## Gap between filled and empty levels, defect formation energy and maximum shift of a host atom of point defects in crystals that contain carbon, calculated values

The table below gives the gap between filled and empty levels, defect formation energy and maximum shift of a host atom of 7 point defects in crystals that contain carbon, all calculated with rev-vdW-DF2 in VASP 6.6.1.

```
crystal	crystal structure	defect	gap between filled and empty levels (eV)	defect formation energy (eV)	max. shift of a host atom (Å)
C	R-3m	H interstitial, cell of 37 atoms	0.00	2.892	0.08
ZrC	R3m	Zr vacancy (site 2 of 2), cell of 27 atoms	0.00	5.004	0.22
GeSiC2	R3m	Si vacancy, cell of 27 atoms	0.10	3.801	0.27
H6C6Br3N	P2_1/m	C vacancy (site 6 of 6), cell of 31 atoms	0.37	3.842	0.85
MnC2S2N2	P-1	N-on-C antisite, cell of 28 atoms	0.49	0.004	0.54
SiC	P-6m2	Si-on-C antisite (site 1 of 2), cell of 36 atoms	1.10	2.492	0.79
BiC2O3	C2/m	O vacancy (1-fold site), cell of 35 atoms	1.57	3.977	0.59
```

In most cases, the crystal with the larger gap between filled and empty levels also has the larger maximum shift of a host atom. Compare the O vacancy in BiC2O3 with the C vacancy in H6C6Br3N: gap between filled and empty levels 1.57 eV against 0.37 eV, maximum shift of a host atom 0.59 Å against 0.85 Å. The gap between filled and empty levels of the O vacancy in BiC2O3 is larger, and still its maximum shift of a host atom is smaller.